Below you find the gap between filled and empty levels, maximum atomic spin moment and distance to the site's neighbours of 11 point defects in crystals that contain oxygen. None of these values were measured. They were calculated with HSE06 in the unnamed plane-wave code.

\begin{tabular}{lrrrrr}
\hline
crystal & crystal structure & defect & gap between filled and empty levels (eV) & max. spin moment of an atom (μB) & mean distance to neighbours (Å) \\
\hline
BiFeO3 & R3c & Au-doped, cell of 40 atoms & 2.3 & 4.064 & 2.164 \\
Ga2O3 & C2/m & Ni-doped, cell of 30 atoms & 3.0 & 2.068 & 1.840 \\
V2O5 & C2/c & 5\% N & 2.0 & 0.869 & 1.863 \\
BaMoO4 & I4\_1/a & Ti-doped, cell of 24 atoms & 2.2 & 0.785 & 1.830 \\
SrZrO3 & Pnma & 8.33\% P & 1.3 & 0.529 & 2.565 \\
ScV2AgO7 & C2 & Mo-doped, cell of 33 atoms & 1.6 & 0.489 & 1.816 \\
Ba2SnO4 & I4/mmm & P-doped, cell of 35 atoms & 1.4 & 0.472 & 2.411 \\
MgGeO3 & R-3 & P-doped, cell of 40 atoms & 2.3 & 0.422 & 2.297 \\
CdSiSnO5 & C2/c & Ga-doped, cell of 32 atoms & 1.4 & 0.419 & 1.829 \\
PbTiO3 & P2\_1/m & Bi-doped, cell of 30 atoms & 1.3 & 0.177 & 2.472 \\
LiNbO3 & R3c & 25\% Te & 0.7 & 0.160 & 2.052 \\
\hline
\end{tabular}

Now compare the maximum atomic spin moment with the gap between filled and empty levels. Crystals with a larger maximum atomic spin moment mostly have a larger gap between filled and empty levels as well. This is a tendency, not a strict rule. Here is one exception. The maximum atomic spin moment of SrZrO3 with 8.33% P is 0.529 μB, and that of P-doped MgGeO3 is 0.422 μB. So SrZrO3 with 8.33% P has the larger maximum atomic spin moment. But the gap between filled and empty levels of SrZrO3 with 8.33% P is smaller: 1.3 eV, compared with 2.3 eV for P-doped MgGeO3. Let us start with the gap between filled and empty levels. Ni-doped Ga2O3 has the largest gap between filled and empty levels in the table, at 3.0 eV. LiNbO3 with 25% Te has the smallest, at 0.7 eV.